This exercise uses 12 crystals that contain potassium. Their band gaps come from calculations with G0W0@PBE in ABINIT 10.8.3. The structures used here come from an earlier relaxation with PBE. The mean atomic mass does not come from the calculations. It is found from the formula alone.

| crystal | structure | band gap (eV) | mean atomic mass (u) |
|---|---|---|---|
| KNaTe2H2 | Pm | 3.755 | 53.2 |
| KCl | P6_3/mmc | 7.808 | 37.3 |
| KTaO3 | cubic perovskite | 3.314 | 53.6 |
| KZnF3 | cubic perovskite | 7.032 | 32.3 |
| KClO3 | R3m | 8.506 | 24.5 |
| KMgF3 | cubic perovskite | 11.021 | 24.1 |
| KLiAu2S2 | Amm2 | 2.870 | 84.0 |
| K2Na2PBr | P4mm | 0.717 | 39.2 |
| KNbO3 | Amm2 | 3.568 | 36.0 |
| KI | CsCl type | 5.089 | 83.0 |
| KNaCl2 | P-3m1 | 7.810 | 33.2 |
| KMgSb | P4/nmm | 1.962 | 61.7 |

Of all the crystals, KMgF3 has the largest band gap. It is 11.021 eV. At the other end stands K2Na2PBr, with 0.717 eV. Crystals with a larger band gap mostly have a lower mean atomic mass. Not every pair follows the trend. Take KI and K2Na2PBr, with a band gap of 5.089 eV and 0.717 eV. The mean atomic mass values are 83.0 u and 39.2 u. So the mean atomic mass of KI is higher, against the trend. The mean band gap is 8.041 eV for the 3 crystals that contain chlorine. For the others it is 4.370 eV.